Computed band gaps for crystals of space group C2/m that contain oxygen

This entry records the band gaps of 7 crystals of space group C2/m that contain oxygen. The values came from PBE calculations run in CP2K. Structures used here came from an earlier relaxation with PBE+D3(BJ). Mean atomic masses were taken from the formulas, not from the calculations.

| crystal | mean atomic mass (u) | band gap (eV) |
|---|---|---|
| ZnSiO3 | 28 | 2.595 |
| TiZnO3 | 32 | 2.887 |
| ZrHfSi2O8 | 38 | 2.718 |
| Nb2O5 | 38 | 2.270 |
| HfWSi2O8 | 46 | 0.000 |
| ZnSnO3 | 46 | 1.520 |
| ZnPbO3 | 64 | 0.000 |

The table showed a tendency for the mean atomic mass to be lower in crystals whose band gap was larger. One case ran the other way: TiZnO3, with the larger band gap (2.887 eV against 2.595 eV for ZnSiO3), had a mean atomic mass of 32 u, higher than the 28 u of ZnSiO3.